## Substitution energy, density of states near the Fermi level, change in volume per atom and distance to the site's neighbours calculated for tin-doped crystals

The following table gives substitution energy, density of states near the Fermi level, change in volume per atom and distance to the site's neighbours for 17 tin-doped crystals. The values were obtained with PBEsol, as implemented in the unnamed code.

```
crystal     crystal structure                      defect  substitution energy (eV)  DOS within 0.4 eV of the Fermi level (states/eV per atom)  change in volume (%)  mean distance to neighbours (Å)
Zn3Al2Pt3                  Pm  Sn-doped, cell of 32 atoms                       1.7                                                       0.29                 2.030                           2.8327
AlPt2                    Pnma  Sn-doped, cell of 24 atoms                       1.7                                                       0.36                 2.170                           2.7457
AlPt3              Cu3Au type  Sn-doped, cell of 32 atoms                       1.2                                                       0.56                 1.345                           2.8007
Si5Ge3C2                   Cm  Sn-doped, cell of 30 atoms                       1.2                                                       0.14                 1.655                           2.4755
Al6Ni2CuPt               P3m1  Sn-doped, cell of 30 atoms                       0.9                                                       0.22                 1.646                           2.5386
Zr5Ge3               P6_3/mcm  Sn-doped, cell of 32 atoms                       0.9                                                       0.55                 1.246                           2.9921
PdSe2                    Pa-3  Sn-doped, cell of 24 atoms                       0.7                                                       0.57                 4.370                           2.8266
MnAl12                   Im-3  Sn-doped, cell of 26 atoms                       0.6                                                       0.32                 2.070                           2.8605
Al7Si                  P4/mmm  Sn-doped, cell of 64 atoms                       0.5                                                       0.42                 1.331                           2.9148
In4BSb3As2                R3m  Sn-doped, cell of 30 atoms                       0.4                                                       0.15                 0.635                           2.7970
Nb2AlC               P6_3/mmc  Sn-doped, cell of 32 atoms                       0.1                                                       0.36                 0.971                           2.9994
InRh                CsCl type  Sn-doped, cell of 32 atoms                       0.1                                                       0.54                 0.148                           2.7249
In7Sb2As5                C2/m  Sn-doped, cell of 28 atoms                       0.1                                                       0.50                 0.029                           3.0003
GaBi              zinc blende  Sn-doped, cell of 32 atoms                       0.0                                                       0.19                −0.848                           2.6280
NiSb                NiAs type  Sn-doped, cell of 32 atoms                      −0.1                                                       0.51                −0.157                           2.6152
Sr2InPd2                 C2/c  Sn-doped, cell of 30 atoms                      −0.5                                                       0.47                −0.067                           2.7256
Cu3BiSe4                I-42m  Sn-doped, cell of 32 atoms                      −0.8                                                       0.52                −1.010                           2.6032
```

Although the change in volume per atom of Sn-doped Zn3Al2Pt3 (2.030 %) is close to that of Sn-doped MnAl12 (2.070 %), their substitution energy differs clearly: 1.7 eV against 0.6 eV. The change in volume per atom and the substitution energy tend to rise together: a larger change in volume per atom usually comes with a higher substitution energy. Sn-doped MnAl12 does not follow this tendency: its change in volume per atom is larger than that of Sn-doped AlPt3 (2.070 % compared with 1.345 %), yet its substitution energy is lower (0.6 eV compared with 1.2 eV). The mean substitution energy is 1.4 eV for the 4 crystals that contain platinum and 0.2 eV for all others.

The defects carry no charge, and the pure elements serve as the reservoir for exchanged atoms in the energies.